Here we look at 12 crystals of space group Pmm2 that contain oxygen. For each one, PBEsol calculations in CP2K gave the lattice parameter a, formation energy and band gap shown in the table.

| crystal | a (Å) | formation energy (eV/atom) | band gap (eV) |
|---|---|---|---|
| ZrHf2NbO8 | 3.552 | −3.326 | 0.0 |
| Ba2ZrTiO6 | 4.119 | −3.300 | 2.3 |
| KLaZr2O6 | 4.099 | −3.265 | 3.2 |
| KLaTi2O6 | 3.892 | −3.143 | 1.8 |
| ZrHf2SiO8 | 3.452 | −3.131 | 1.8 |
| BaHf2PbO6 | 4.139 | −3.119 | 3.5 |
| BaZr2PbO6 | 4.191 | −2.973 | 3.3 |
| HfWO5 | 3.830 | −2.717 | 0.3 |
| TiWO5 | 3.800 | −2.529 | 0.2 |
| ZrHfSe2O2 | 3.914 | −2.227 | 0.5 |
| Ti2SnPb3O9 | 3.979 | −2.046 | 1.6 |
| KLaSn2O6 | 4.088 | −2.019 | 0.9 |

The lattice parameter a ranges from 3.452 Å for ZrHf2SiO8 up to 4.191 Å for BaZr2PbO6. Compare the band gap and lattice parameter a columns: a larger band gap tends to go with a larger lattice parameter a. ZrHfSe2O2 and ZrHf2SiO8 break the rule: ZrHf2SiO8 has a larger band gap (1.8 eV against 0.5 eV) and still a smaller lattice parameter a (3.452 Å against 3.914 Å). With PBEsol, calculated band gaps tend to come out smaller than measured ones.